VASP calculations with SCAN provided the band gap, volume per atom and density of the 14 crystals of space group Fm-3m in the table.

```
crystal     band gap (eV)  volume per atom (Å³)  density (g/cm³)
V3Cr                  0.0                 12.52              6.8
Ba2MgWO6              3.3                 13.27              7.2
Ba2TiNbO6             0.0                 13.37              6.4
Cu3Sn                 0.0                 13.87              9.3
Li3Bi                 0.5                 18.64              5.1
Ca6SiSnN2             0.0                 22.57              3.1
Rb2SnCl6              3.0                 28.74              3.2
Cs2AgSbCl6            1.5                 30.29              3.9
Cs2SnCl6              3.1                 31.01              3.6
Cs2SnBr6              1.8                 36.18              4.4
K3Sb                  1.3                 37.54              2.6
Cs2SnI6               0.4                 45.37              4.7
CsK3                  0.0                 84.51              1.2
Cs3K                  0.0                106.95              1.7
```

- The volume per atom tends to fall as the density rises across the table.
- Cs2SnI6 departs from this tendency: its density is higher than that of Ca6SiSnN2 (4.7 g/cm³ against 3.1 g/cm³), yet its volume per atom is larger (45.37 Å³ against 22.57 Å³).
- For Cs2SnI6, the larger volume per atom is more than offset by a higher mean atomic mass, 127.3 u compared with 41.5 u for Ca6SiSnN2, and Cs2SnI6 is consequently denser than Ca6SiSnN2.
- Another exception concerns Cs2SnBr6 and Rb2SnCl6. The density of Cs2SnBr6, 4.4 g/cm³, is higher than that of Rb2SnCl6, 3.2 g/cm³, yet the volume per atom of Cs2SnBr6, 36.18 Å³, is larger than that of Rb2SnCl6, 28.74 Å³.
- Density is the ratio of mean atomic mass to volume per atom, so the heavier atoms of Cs2SnBr6 (mean mass 96.0 u, against 55.8 u for Rb2SnCl6) make it the denser crystal in spite of its larger volume per atom.
- In the series Cs2SnCl6 3.6 g/cm³, Cs2SnBr6 4.4 g/cm³, Cs2SnI6 4.7 g/cm³, in which one element is replaced by the next member of its group, the density rises at each step.